Listed here are the effective electron mass, density and formation energy of 11 crystals that contain platinum. Each value was computed with LDA in VASP.

| crystal | structure | electron mass (mₑ) | density (g/cm³) | formation energy (eV/atom) |
|---|---|---|---|---|
| CaMgPt3O8 | R3m | 0.98 | 8.2 | −1.641 |
| SrCaPt3O8 | R3m | 1.38 | 8.1 | −1.717 |
| HfPtGe | half-Heusler | 1.02 | 13.3 | −1.015 |
| PtAs2 | C2/c | 0.11 | 9.9 | −0.335 |
| K2PtS2 | Immm | 0.62 | 5.0 | −1.072 |
| K2PtSeS | Pmmn | 0.47 | 5.3 | −0.994 |
| K2PtSe2 | Immm | 0.48 | 5.7 | −0.933 |
| PtSnS4 | P2/m | 0.45 | 6.3 | −0.556 |
| ZrPtGe | half-Heusler | 1.11 | 10.5 | −1.046 |
| K2PtSeS | Pmmm | 0.55 | 5.3 | −0.994 |
| BaCaPt3O8 | R3m | 1.91 | 8.2 | −1.644 |

A higher formation energy goes with a smaller effective electron mass in most cases here. Not every pair fits. For HfPtGe the formation energy is −1.015 eV/atom, for K2PtS2 it is −1.072 eV/atom, so HfPtGe has the higher formation energy. Its effective electron mass, 1.02 mₑ, is still larger than that of K2PtS2, 0.62 mₑ. For formation energy, CaMgPt3O8 and BaCaPt3O8 are close, at −1.641 eV/atom and −1.644 eV/atom. For effective electron mass they are far apart, at 0.98 mₑ and 1.91 mₑ.

Whether every crystal here can be made is not shown by such calculations. Some exist only on paper.